Table: net spin moment per atom, mean nearest-neighbour distance, density and maximum zone-centre phonon frequency without LO shift of crystals of three elements

For 8 crystals of three elements, the net spin moment per atom, mean nearest-neighbour distance, density and maximum zone-centre phonon frequency without LO shift were calculated with PBE using the unnamed code. The results are tabulated below.

```
crystal            net moment per atom (μB)  mean nearest-neighbour distance (Å)  density (g/cm³)  max. phonon at Γ, no LO shift (cm⁻¹)
Al2CoPt (P4/mmm)                        0.2                               2.5465            9.659                                 400.6
MnCoNi6 (P4/mmm)                        1.1                               2.4882            8.656                                 275.2
Fe4Co3Ni (I4/mmm)                       2.1                               2.4593            8.257                                 277.2
MnNi6O8 (Fm-3m)                         0.9                               2.0114            6.004                                 560.6
GdTaO4 (P2/c)                           1.2                               1.9951            8.603                                 776.5
LiCoF4 (P2_1/c)                         0.7                               1.9273            3.472                                 562.5
GdGa3O6 (C2/m)                          0.7                               1.9208            5.918                                 734.3
Li2VF6 (P-31m)                          0.1                               1.9121            3.150                                 571.2
```

The maximum zone-centre phonon frequency without LO shift ranged from 275.2 cm⁻¹ for MnCoNi6 up to 776.5 cm⁻¹ for GdTaO4. Crystals with a larger mean nearest-neighbour distance mostly had a lower maximum zone-centre phonon frequency without LO shift. One case ran the other way: GdTaO4, with the larger mean nearest-neighbour distance (1.9951 Å against 1.9121 Å for Li2VF6), had a maximum zone-centre phonon frequency without LO shift of 776.5 cm⁻¹, higher than the 571.2 cm⁻¹ of Li2VF6. The mean nearest-neighbour distance of MnNi6O8 (2.0114 Å) was close to that of GdTaO4 (1.9951 Å). Their maximum zone-centre phonon frequency without LO shift still differed clearly, at 560.6 cm⁻¹ against 776.5 cm⁻¹.

The densities from PBE were likely slightly too low, since this method usually gives volumes slightly larger than measured.